Using PBEsol in the unnamed plane-wave code, I worked out the electron–phonon coupling constant and basal-plane phonon-limited resistivity at 300 K for 9 crystals of space group P-3m1, and these calculated values make up the table below.

| crystal | electron–phonon coupling λ | basal-plane phonon-limited resistivity at 300 K (μΩ cm) |
|---|---|---|
| TaW2 | 0.19 | 3.8 |
| Al3Ni2 | 0.14 | 4.7 |
| Al3Pd2 | 0.19 | 5.8 |
| TaMo3N4 | 0.65 | 11.7 |
| VMo3N4 | 0.71 | 16.4 |
| ZrTi2N3 | 0.64 | 17.2 |
| CaAl2Ga2 | 0.60 | 21.7 |
| Ti3C2 | 0.33 | 25.6 |
| Zr2VC3 | 0.74 | 75.0 |

The electron–phonon coupling constant is largest for Zr2VC3, at 0.74, and smallest for Al3Ni2, at 0.14. The data suggest that the basal-plane phonon-limited resistivity at 300 K tends to increase with the electron–phonon coupling constant, even if not every crystal follows this. One exception concerns TaMo3N4 and Ti3C2. The electron–phonon coupling constant is larger for TaMo3N4 (0.65) than for Ti3C2 (0.33), while the basal-plane phonon-limited resistivity at 300 K of TaMo3N4, at 11.7 μΩ cm, is lower than that of Ti3C2, at 25.6 μΩ cm. For the 3 crystals that contain nitrogen, the average electron–phonon coupling constant comes to 0.67, against 0.36 for the remaining crystals.